### Calculated minimum direct gaps of crystals that contain silicon

This section collects minimum direct gaps for 11 crystals that contain silicon. The values are results of HSE06@PBE calculations carried out with GPAW 26.7.0. Before these calculations, all structures were relaxed with PBE. Unlike the other columns, the mean atomic mass is taken from the formula and not from the calculations.

```
crystal,minimum direct gap (eV),mean atomic mass (u)
TaSi2SbO8 (I-4m2),2.3,41
Si3GeSnPbN8 (Pm),2.3,42
HfCd2SiN4 (Pc),2.7,61
K2ZnSiSe4 (I-4),3.1,61
SiGe5N8 (R-3m),3.3,36
Si2GeSnO8 (P2/m),4.0,31
LaNbSi2O8 (I-4m2),4.4,35
SnSiO4 (P6_3),4.8,35
HfSiO4 (P-42_1m),5.1,45
MgSiN2 (R-3m),6.4,20
SiO2 (Pbcn),7.3,20
```

The minimum direct gap and the mean atomic mass tend to move in opposite directions: a larger minimum direct gap usually comes with a lower mean atomic mass. An exception is found in HfSiO4 and SiGe5N8. The minimum direct gap is 5.1 eV for HfSiO4 and 3.3 eV for SiGe5N8, so HfSiO4 has the larger minimum direct gap, while its mean atomic mass, 45 u, is higher than that of SiGe5N8, 36 u. The comparison of K2ZnSiSe4 with TaSi2SbO8 also runs against the tendency. Although the minimum direct gap of K2ZnSiSe4 is larger (3.1 eV against 2.3 eV), its mean atomic mass of 61 u is higher than the 41 u found for TaSi2SbO8.